# Table: minimum direct gaps of crystals of four elements

This table collects calculated minimum direct gaps for 16 crystals of four elements. The calculations used LDA and were carried out in VASP. All structures had previously been relaxed with HSE06+D3. The column for mean atomic mass is derived from the formula of each crystal and involves no calculation.

```
crystal      structure  mean atomic mass (u)  minimum direct gap (eV)
RuC3Br2O3         C2/m                    38                    2.168
H2C4SN          P2_1/c                    12                    2.895
SiH9C3Cl        P2_1/m                     8                    5.494
TeH4CN2           Pnma                    21                    2.665
In2Bi2Te3S3         Pm                   113                    0.505
H5C5N3O            P-1                     9                    2.167
H4CSN2            Pnma                    10                    3.286
Y2Bi2Te3S3          Pm                   107                    0.656
H2C4NO          P2_1/c                    10                    3.160
HC4NCl             P-1                    14                    1.604
H4CSN2          P2_1/c                    10                    4.193
HC4BrN             P-1                    20                    1.567
TeH5C5N3           P-1                    17                    1.159
Bi2Sb2Te3S3         Pm                   114                    0.167
H4SeCN2        P-42_1m                    15                    3.415
HC4IN              P-1                    27                    1.453
```

Ranked by mean atomic mass, the crystals largely fall in the reverse order in minimum direct gap, but the match is not exact. H4SeCN2 is an exception to this: its mean atomic mass is higher than that of H5C5N3O (15 u against 9 u), yet its minimum direct gap is larger (3.415 eV against 2.167 eV). Splitting the table, the 13 crystals that contain carbon give a mean minimum direct gap of 2.710 eV and the others a mean of 0.443 eV. Some of these crystals exist only on paper. Calculations of this kind do not tell whether all of them can be made.